**Calculated values of density, mean nearest-neighbour distance and formation energy for crystals that contain phosphorus**

For 7 crystals that contain phosphorus, the density, mean nearest-neighbour distance and formation energy were calculated with PBEsol using VASP. The results are given in the table below.

| crystal | structure | density (g/cm³) | mean nearest-neighbour distance (Å) | formation energy (eV/atom) |
|---|---|---|---|---|
| ZrPN3 | Amm2 | 3.762 | 1.73 | -0.94 |
| Cu2SiSnP4 | I-4 | 4.332 | 2.28 | -0.08 |
| Al3Ga3PN5 | P3m1 | 4.432 | 1.95 | -0.79 |
| Ga5InAs4P2 | Pm | 5.038 | 2.42 | -0.30 |
| InBAsP | Pm | 5.122 | 2.19 | 0.14 |
| Bi2P2Te3 | R-3m | 7.589 | 2.88 | 0.12 |
| Sc2Hf3PC4 | R3m | 8.796 | 2.31 | -0.90 |

With 8.796 g/cm³, Sc2Hf3PC4 showed the highest density of all entries. At the other end, the density of ZrPN3 was 3.762 g/cm³. A tendency was seen for the mean nearest-neighbour distance to be larger in crystals with a higher density. The trend was broken by Al3Ga3PN5 and Cu2SiSnP4: although the density was higher for Al3Ga3PN5 (4.432 g/cm³) than for Cu2SiSnP4 (4.332 g/cm³), the mean nearest-neighbour distance of Al3Ga3PN5 was smaller, at 1.95 Å against 2.28 Å.

Calculations of this kind do not show whether all of these crystals can be made, and some of them exist only on paper.